**Table of lattice parameter a, minimum optical phonon frequency and formation energy for crystals with the half-Heusler structure**

Calculated data: lattice parameter a, minimum optical phonon frequency and formation energy of 13 crystals with the half-Heusler structure. Method: r2SCAN. Program: VASP 6.6.1.

| crystal | a (Å) | min. optical phonon at Γ (cm⁻¹) | formation energy (eV/atom) |
|---|---|---|---|
| MgAuSb | 6.4726 | 120 | -0.49 |
| ZrPtGe | 6.1711 | 174 | -1.13 |
| ScNiP | 5.6564 | 248 | -1.15 |
| AgHgO | 5.8446 | 104 | 0.00 |
| ScNiBi | 6.2161 | 177 | -0.71 |
| TiPtGe | 5.9490 | 196 | -0.98 |
| BaMgGe | 7.3513 | 146 | -0.39 |
| NbFeSb | 5.9233 | 209 | -0.25 |
| ZrIrSb | 6.3314 | 170 | -1.13 |
| ScNiSb | 6.0849 | 199 | -0.99 |
| ScNiAs | 5.7992 | 208 | -1.10 |
| IrMoSi | 5.8303 | 246 | -0.34 |
| PdPtSi | 5.6936 | 179 | -0.71 |

Minimum optical phonon frequency and lattice parameter a tend to move in opposite directions. Where the minimum optical phonon frequency is higher, the lattice parameter a is mostly smaller. ScNiBi goes against this: its minimum optical phonon frequency is higher than that of AgHgO (177 cm⁻¹ against 104 cm⁻¹), yet its lattice parameter a is larger (6.2161 Å against 5.8446 Å).